The table holds calculated surface energy and mean nearest-neighbour distance for 9 films with (10-10) faces. All runs used PET-OMAD-S in UPET.

```
crystal        crystal structure    film  surface energy (J/m²)  mean nearest-neighbour distance (Å)
CdTe(10-10)             wurtzite   8.1 Å                  0.224                                2.750
IrRu(10-10)                P-3m1   9.4 Å                  2.981                                2.610
MgO(10-10)              P6_3/mmc  12.1 Å                  1.167                                1.997
PdPtSi(10-10)              P-62m  11.1 Å                  1.826                                2.416
MoN(10-10)              P6_3/mmc  12.3 Å                  1.852                                2.117
Pt2Ge(10-10)               P-62m  11.8 Å                  1.505                                2.478
ZnS(10-10)                P6_3mc   7.7 Å                  0.856                                2.211
TaCr2(10-10)            P6_3/mmc  12.6 Å                  3.222                                2.495
AuPd(10-10)                 R-3m   5.7 Å                  1.508                                2.722
```

There is no evident trend connecting the surface energy with the mean nearest-neighbour distance in these data. TaCr2(10-10) has the highest surface energy here (3.222 J/m²), while CdTe(10-10) has the lowest (0.224 J/m²).